Here are 13 films that contain niobium. We calculated their mean nearest-neighbour distance and surface energy with LDA, using GPAW.

```
crystal,crystal structure,film,mean nearest-neighbour distance (Å),surface energy (J/m²)
Ta3Nb2(001),C2/m,10.3 Å,2.709,2.7
NbSi2(001),I4/mmm,4.1 Å,2.470,2.2
NaNbSeS(11-20),P-6m2,3.4 Å,2.539,1.1
NbSiC2(10-10),P6_3mc,13.7 Å,1.911,1.7
NbP(110),I4_1md,5.8 Å,2.438,2.6
TaNbWC3(110),I4mm,6.6 Å,2.104,1.8
TaNbN2(010),Imm2,4.3 Å,2.051,4.0
Nb2AsP(100),Imm2,5.0 Å,2.454,2.8
NbAs2(100),C2/m,4.0 Å,2.523,1.4
NbMo(110),I4_1/amd,4.5 Å,2.529,2.9
NbAlRu2(110),P4/mmm,6.5 Å,2.567,2.7
NbAlO4(010),Cmmm,9.7 Å,1.884,0.7
NbMoAs2(100),Imm2,6.7 Å,2.500,2.3
```

The mean nearest-neighbour distance runs from 1.884 Å for NbAlO4(010) up to 2.709 Å for Ta3Nb2(001). Sort by the surface energy and look at the mean nearest-neighbour distance. It jumps around. No clear relation.